Young's modulus, minimum direct gap and bulk modulus for crystals that contain sulfur

Listed below are 8 crystals that contain sulfur with their Young's modulus, minimum direct gap and bulk modulus, all calculated with rev-vdW-DF2 in VASP.

```
crystal,structure,Young's modulus (GPa),minimum direct gap (eV),bulk modulus (GPa)
SO2,Aea2,13.9,3.21,10.1
HgS,Pnma,27.8,1.71,22.9
Bi2Te2S,R-3m,48.7,0.17,31.7
SnS,Pnma,51.3,0.94,32.4
ZrSeS,P3m1,59.8,1.19,35.1
PtSnSe2S2,Cm,55.0,1.00,37.5
HfPtS4,P3m1,63.2,1.37,42.2
WMoSe2S2,P3m1,96.0,1.42,54.8
```

Among all entries, SO2 shows the largest minimum direct gap (3.21 eV) and Bi2Te2S the smallest (0.17 eV). Comparing minimum direct gap with bulk modulus across the entries reveals no clear pattern.